## Electron affinity, band gap, surface energy and ionisation energy of films that contain hafnium

This table contains 6 films that contain hafnium together with their electron affinity, band gap, surface energy and ionisation energy, each calculated with PBEsol as implemented in CP2K 2026.2.

\begin{tabular}{lrrrrrr}
\hline
crystal & crystal structure & film & electron affinity (eV) & band gap (eV) & surface energy (J/m²) & ionisation energy (eV) \\
\hline
HfWN2O2(010) & Pc & 5.0 Å & 5.18 & 2.41 & 0.55 & 7.6 \\
HfO2(100) & Pca2\_1 & 10.5 Å & 3.24 & 4.03 & 1.75 & 7.3 \\
ZrHfO4(010) & Pc & 15.1 Å & 3.61 & 3.53 & 1.92 & 7.1 \\
BaSrHfTiO6(100) & I-4 & 11.4 Å & 3.40 & 2.81 & 1.27 & 6.2 \\
HfTiO4(100) & C2/m & 15.1 Å & 3.83 & 2.13 & 1.17 & 6.0 \\
Ba2HfO4(001) & I4/mmm & 20.0 Å & 0.56 & 3.19 & 0.55 & 3.8 \\
\hline
\end{tabular}

Among the listed crystals, the band gap is largest for HfO2(100) (4.03 eV) and smallest for HfTiO4(100) (2.13 eV). For most pairs of crystals in the table, the one with the larger electron affinity has the smaller band gap. Although the electron affinity of HfWN2O2(010) (5.18 eV) is larger than that of HfTiO4(100) (3.83 eV), the band gap of HfWN2O2(010) (2.41 eV) is larger than that of HfTiO4(100) (2.13 eV).